Elastic constant C44, heat capacity at 300 K, Debye temperature and maximum zone-centre phonon frequency without LO shift of crystals that contain sulfur

Below you will find 7 crystals that contain sulfur with their elastic constant C44, heat capacity at 300 K, Debye temperature and maximum zone-centre phonon frequency without LO shift, all of them computed with PET-OMAD-S in UPET.

| crystal | structure | C44 (GPa) | isobaric heat capacity at 300 K (J/(K·mol of atoms)) | elastic Debye temperature (K) | max. phonon at Γ, no LO shift (cm⁻¹) |
|---|---|---|---|---|---|
| RuS2 | Pa-3 | 94.68 | 21.1 | 587.9 | 420.93 |
| SnSO | P2_13 | 24.85 | 21.4 | 286.9 | 521.22 |
| PdS | P4_2/mmc | 13.64 | 22.2 | 216.5 | 412.34 |
| Sn3Te2S | P-3m1 | 44.64 | 25.9 | 209.0 | 172.21 |
| Mg2TeS | P3m1 | 8.97 | 23.0 | 209.7 | 337.56 |
| NiS | NiAs type | 10.05 | 24.5 | 263.6 | 285.19 |
| BeS | zinc blende | 79.15 | 18.2 | 694.4 | 573.30 |

The lowest Debye temperature belongs to Sn3Te2S, at 209.0 K. The highest belongs to BeS, at 694.4 K. The heat capacity at 300 K and the Debye temperature mostly move in opposite directions here: when the heat capacity at 300 K is higher, the Debye temperature tends to be lower. NiS and PdS go against this. The heat capacity at 300 K of NiS is higher (24.5 J/(K·mol of atoms) against 22.2 J/(K·mol of atoms)), but its Debye temperature is higher than that of PdS (263.6 K against 216.5 K).